Results for crystals of space group Pmm2 that contain sulfur: band gaps

For 6 crystals of space group Pmm2 that contain sulfur, the band gaps were computed at the LDA level in GPAW 26.7.0 and are listed here. Before these calculations, all structures had already been relaxed with PBEsol. The column for mean atomic mass came from the formula alone, not from the calculations.

\begin{tabular}{lrr}
\hline
crystal & band gap (eV) & mean atomic mass (u) \\
\hline
HgPbSeS & 0.000 & 129.7 \\
Hg4SeS3 & 0.000 & 122.2 \\
BaNiTeS & 0.000 & 88.9 \\
MgZnHg2S4 & 0.484 & 77.4 \\
RbYSO & 1.058 & 55.6 \\
Zr3TiS8 & 0.745 & 48.2 \\
\hline
\end{tabular}

Crystals with a higher mean atomic mass mostly had a smaller band gap, though not in every case. RbYSO and Zr3TiS8 went against the tendency. The mean atomic mass was higher for RbYSO (55.6 u) than for Zr3TiS8 (48.2 u), while the band gap of RbYSO (1.058 eV) was larger than that of Zr3TiS8 (0.745 eV). Averaged over the 3 crystals that contain mercury, the band gap was 0.161 eV. For the remaining crystals the mean was 0.601 eV. It was not shown by these calculations that all the crystals can be made. Some of them are only on paper.